For 13 crystals of space group P2, the band gaps were computed with PBE using CP2K, and the results are given in the table. The geometries come from an earlier relaxation with r2SCAN. No calculation is involved in the mean atomic mass, which is obtained from the formula of each crystal.

```
crystal	mean atomic mass (u)	band gap (eV)
HfNbSi2O8	37.96	0.000
LuYTaNbO8	55.48	3.541
Hf2TiGeO8	50.46	2.971
Lu2TaNbO8	62.65	3.532
ZrHf2SiO8	50.36	3.806
W5Mo3	150.88	0.000
ZrHf2TiO8	52.01	3.049
ZrTaVSi6	54.63	0.000
ZrHfGe2O8	45.25	3.061
ZrHf2GeO8	54.07	3.881
ZrHf2NbO8	55.76	0.000
ZrTiGe2O8	34.36	2.557
ZrHfSi2O8	37.82	3.638
```

No clear relation between the mean atomic mass and the band gap is apparent in this table. With almost equal mean atomic mass values of 54.63 u and 54.07 u, ZrTaVSi6 and ZrHf2GeO8 nevertheless show distinctly different band gap values, 0.000 eV and 3.881 eV.